### Computed maximum atomic spin moment and density of states near the Fermi level for a set of crystals of four elements

Listed below are 6 crystals of four elements with their maximum atomic spin moment and density of states near the Fermi level, calculated in VASP at the rev-vdW-DF2 level. Unlike the other columns, the mean atomic mass comes directly from the formula.

| crystal | max. spin moment of an atom (μB) | mean atomic mass (u) | DOS within 0.2 eV of the Fermi level (states/eV per atom) |
|---|---|---|---|
| HfVTe2S2 (P2/m) | 1.234 | 91.5 | 0.61 |
| FeNiTeSe (Pmm2) | 1.475 | 80.3 | 0.80 |
| FeBiSO2 (Pmm2) | 2.752 | 65.8 | 0.51 |
| Cr2SeI2O (Pmm2) | 3.118 | 75.5 | 0.44 |
| Cr2TeCl2O (Pmm2) | 3.557 | 53.1 | 0.59 |
| MnCrP2S6 (C2) | 3.936 | 36.1 | 0.22 |

The density of states near the Fermi level is highest for FeNiTeSe, at 0.80 states/eV per atom, and lowest for MnCrP2S6, at 0.22 states/eV per atom. In most cases, a larger maximum atomic spin moment goes with a lower density of states near the Fermi level. FeNiTeSe and HfVTe2S2 depart from this tendency. The maximum atomic spin moment of FeNiTeSe is larger (1.475 μB against 1.234 μB), but its density of states near the Fermi level is higher (0.80 states/eV per atom against 0.61 states/eV per atom). Averaged over the 3 crystals that contain tellurium, the density of states near the Fermi level is 0.67 states/eV per atom. For the remaining crystals it is 0.39 states/eV per atom.